**Computed formation energy, minimum direct gap and effective hole mass of crystals that contain niobium**

Covered here: 9 crystals that contain niobium, each with its formation energy, minimum direct gap and effective hole mass as calculated by PBEsol in VASP.

| crystal | structure | formation energy (eV/atom) | minimum direct gap (eV) | hole mass (mₑ) |
|---|---|---|---|---|
| Y2TaNbO8 | Pnc2 | −3.137 | 3.1 | 2.919 |
| LiNbBi2O6 | Pm | −1.881 | 2.7 | 2.437 |
| Y2TaNbO8 | Immm | −3.182 | 2.4 | 2.270 |
| Hf2NbAlO8 | Cmm2 | −3.242 | 2.5 | 1.932 |
| Li2NbVO6 | P4/m | −2.394 | 1.0 | 1.780 |
| TaNb2PO10 | P4mm | −2.438 | 0.5 | 1.524 |
| Sr3ScNbO7 | I4mm | −3.127 | 0.6 | 1.520 |
| Ca3NbAlO7 | I4mm | −3.032 | 1.0 | 1.287 |
| K6NbPSe8 | R3 | −0.952 | 1.8 | 1.198 |

Across the table, minimum direct gap mostly increases along with effective hole mass, so a larger effective hole mass tends to mean a larger minimum direct gap. TaNb2PO10 and K6NbPSe8 run against this tendency: TaNb2PO10 has the larger effective hole mass of the two (1.524 mₑ against 1.198 mₑ), yet its minimum direct gap is smaller (0.5 eV against 1.8 eV). Y2TaNbO8 (Pnc2) has the largest effective hole mass in the table, at 2.919 mₑ, and K6NbPSe8 the smallest, at 1.198 mₑ. Averaged over the 3 crystals that contain tantalum, the effective hole mass is 2.238 mₑ. For the rest, it is 1.692 mₑ.